**Computed density of states near the Fermi level and work function for films that contain aluminium**

The table lists the calculated density of states near the Fermi level and work function of 7 films that contain aluminium, obtained at the PBE+D3 level with CP2K 2026.2. The calculations started from structures that had already been relaxed with PBE.

| crystal | crystal structure | film | DOS within 0.2 eV of the Fermi level (states/eV per atom) | work function (eV) |
|---|---|---|---|---|
| Lu2Al2InAs(010) | Amm2 | 4.2 Å | 0.63 | 3.7 |
| CaAlSi(11-20) | P-6m2 | 10.5 Å | 0.44 | 4.3 |
| Al4Cu(001) | C2/m | 5.9 Å | 0.40 | 4.6 |
| Al2Si(10-10) | CdI2 type | 7.4 Å | 0.37 | 4.3 |
| LiAl3(311) | Cu3Au type | 12.1 Å | 0.36 | 4.1 |
| MgAlAg2(110) | Heusler | 6.9 Å | 0.34 | 4.3 |
| AlAg(100) | P2/m | 13.5 Å | 0.33 | 4.2 |

No crystal in the table exceeded the work function of Al4Cu(001), which came to 4.6 eV, and none fell below the 3.7 eV of Lu2Al2InAs(010). No clear link between the work function and the density of states near the Fermi level emerged from these values.